**Films with (100) faces that contain tin, computed mean nearest-neighbour distance and surface energy**

Listed here are 6 films with (100) faces that contain tin together with their mean nearest-neighbour distance and surface energy, each calculated with PBE in VASP 6.6.1.

| crystal | crystal structure | film | mean nearest-neighbour distance (Å) | surface energy (J/m²) |
|---|---|---|---|---|
| Ni2CuSn(100) | Ama2 | 4.3 Å | 2.5196 | 1.1 |
| Ni3Sn(100) | Pmmn | 8.6 Å | 2.5572 | 1.4 |
| Sr2ZrSnO6(100) | I4/m | 5.8 Å | 2.1040 | 0.9 |
| SnPb4Te4Se(100) | Imm2 | 6.9 Å | 3.1235 | 0.4 |
| CuAg2Sn(100) | Pmmn | 4.7 Å | 2.8144 | 0.6 |
| Sn(100) | I4/mmm | 10.9 Å | 3.2522 | 0.4 |

In most cases, a crystal with a higher surface energy has a smaller mean nearest-neighbour distance. Ni3Sn(100) and Sr2ZrSnO6(100) run against this tendency. Ni3Sn(100) has the higher surface energy of the two (1.4 J/m² against 0.9 J/m²), yet its mean nearest-neighbour distance is larger (2.5572 Å against 2.1040 Å). The largest mean nearest-neighbour distance in the table belongs to Sn(100), at 3.2522 Å. The smallest belongs to Sr2ZrSnO6(100), at 2.1040 Å.